The following table gives effective electron mass and band gap for 9 crystals that contain oxygen. These are calculated values, obtained with SIESTA 5.4.2 at the PBEsol level. The crystal structures were relaxed beforehand with PBE. The mean atomic mass column comes from the formula alone and involves no calculation.

\begin{tabular}{lrrrr}
\hline
crystal & structure & mean atomic mass (u) & electron mass (mₑ) & band gap (eV) \\
\hline
GaInSnO5 & P2/m & 47.9 & 0.19 & 1.00 \\
ScAlGaInO6 & Cm & 35.2 & 0.32 & 2.59 \\
Sr2TaAlO6 & P4/mmm & 47.9 & 0.40 & 0.99 \\
NaLiTa2O6 & Cmmm & 48.8 & 0.42 & 2.14 \\
Ta2O5 & Pmmn & 63.1 & 0.44 & 2.10 \\
Zr3HfO8 & I-42m & 48.3 & 0.80 & 4.03 \\
KZr2BiO6 & Amm2 & 52.7 & 1.01 & 3.20 \\
NaNb2HO6 & R3 & 30.6 & 1.04 & 2.69 \\
TiO2 & Pnma & 26.6 & 2.17 & 2.87 \\
\hline
\end{tabular}

- There is a general tendency for the band gap to be larger where the effective electron mass is larger.
- Compare Ta2O5 with ScAlGaInO6: effective electron mass 0.44 mₑ against 0.32 mₑ, band gap 2.10 eV against 2.59 eV. Here the larger effective electron mass comes with a smaller band gap, contrary to the tendency.
- The band gap ranges from 0.99 eV for Sr2TaAlO6 to 4.03 eV for Zr3HfO8.
- The 3 crystals that contain tantalum have a mean band gap of 1.74 eV, against 2.73 eV for the remainder.

Band gaps calculated with PBEsol are usually smaller than measured ones.